**Calculated maximum shift of a host atom and density of states near the Fermi level of point defects in crystals that contain silicon**

Below are maximum shift of a host atom and density of states near the Fermi level of 9 point defects in crystals that contain silicon, all computed with PBEsol using VASP 6.6.1.

| crystal | crystal structure | defect | max. shift of a host atom (Å) | DOS within 0.4 eV of the Fermi level (states/eV per atom) |
|---|---|---|---|---|
| Si4GeC3 | Pm | Si-on-Ge antisite, cell of 32 atoms | 0.033 | 0.1 |
| Si5C3 | Pm | Si vacancy (site 2 of 5), cell of 31 atoms | 0.494 | 0.2 |
| PdPt3Si4 | Pm | Si vacancy (site 2 of 4), cell of 31 atoms | 0.158 | 0.2 |
| Pt2Si3 | P6_3/mmc | Pt interstitial, cell of 31 atoms | 0.835 | 0.3 |
| Pt2Si | I4/mmm | Pt interstitial, cell of 25 atoms | 0.237 | 0.3 |
| PdRuSi4 | R-3m | Pd-on-Ru antisite, cell of 24 atoms | 0.046 | 0.3 |
| Co3NiSi8 | Cmmm | Co interstitial, cell of 25 atoms | 0.087 | 0.3 |
| TaSiC2 | R3m | Ta-on-Si antisite, cell of 28 atoms | 0.182 | 0.3 |
| BaLaAl2Si2 | P6/mmm | Ba-on-La antisite, cell of 36 atoms | 0.093 | 0.5 |

Of all entries, the Pt interstitial in Pt2Si3 has the largest maximum shift of a host atom, at 0.835 Å, and the Si-on-Ge antisite in Si4GeC3 the smallest, at 0.033 Å. Across these crystals, the maximum shift of a host atom says little about the density of states near the Fermi level.